**The band gaps of crystals that contain indium**

For 13 crystals that contain indium, the following table gives the band gaps as calculated with rVV10 in Quantum ESPRESSO 7.5. The atomic positions and cell shapes were relaxed in advance, using PBEsol. Unlike the other columns, the mean atomic mass needs no calculation: it comes straight from the formula.

```
crystal        structure  band gap (eV)  mean atomic mass (u)
GaInBiAs            Pmm2           0.00                 117.1
AlGaIn2Bi2As2       Pmm2           0.00                 111.8
AlInBiAs            Pmm2           0.00                 106.4
Ga2InSb3            P3m1           0.00                 103.3
In4Sb2AsP            R3m           0.00                 101.1
In4SbAs2P             Pm           0.00                  95.2
Al3In2As5          I-4m2           0.78                  68.5
Y2GaInN4             R3m           1.09                  52.3
Y4ScInN6           P-6m2           0.85                  50.0
Y2ScInN4             R3m           0.86                  49.2
ScIn3O6               R3           2.11                  48.5
Y2AlInN4             R3m           1.04                  47.0
YSc3InN5             R3m           0.56                  40.9
```

- Y2ScInN4 and ScIn3O6 are almost twins in mean atomic mass (49.2 u and 48.5 u) but not in band gap, where they reach 0.86 eV and 2.11 eV.
- As a rule of thumb, the band gap tends to be smaller where the mean atomic mass is higher. There are exceptions.
- Not all crystals follow this pattern. The mean atomic mass is higher for Y2GaInN4 (52.3 u) than for YSc3InN5 (40.9 u), whereas the band gap of Y2GaInN4 (1.09 eV) is larger than that of YSc3InN5 (0.56 eV).

Keep in mind that these calculations say nothing about whether every crystal here can be made, and some are known only on paper.